**Crystals that contain oxygen and their calculated effective electron mass and bulk modulus**

For 11 crystals that contain oxygen, the effective electron mass and bulk modulus given in the table were obtained from r2SCAN calculations performed with the unnamed code.

| crystal | electron mass (mₑ) | bulk modulus (GPa) |
|---|---|---|
| SiO2 (C222_1) | 0.6 | 20 |
| Si3CO8 (C2) | 0.5 | 38 |
| NaBiO3 (R3c) | 0.7 | 108 |
| ZnCdO2 (P3m1) | 0.1 | 120 |
| ScInCu2O4 (P-3m1) | 0.5 | 145 |
| Ba3ZrHf2O9 (P-3m1) | 0.5 | 168 |
| La4ZrHf3O14 (R-3m) | 2.6 | 174 |
| Al3BiO6 (R3) | 0.6 | 196 |
| SnO2 (rutile) | 0.2 | 207 |
| AlGaTeO6 (P-42_1m) | 0.3 | 221 |
| Ti2GeSnO8 (Immm) | 0.7 | 226 |

Among the crystals in the table, La4ZrHf3O14 has the largest effective electron mass (2.6 mₑ), whereas ZnCdO2 has the smallest (0.1 mₑ). No systematic connection between the effective electron mass and the bulk modulus is apparent in these data.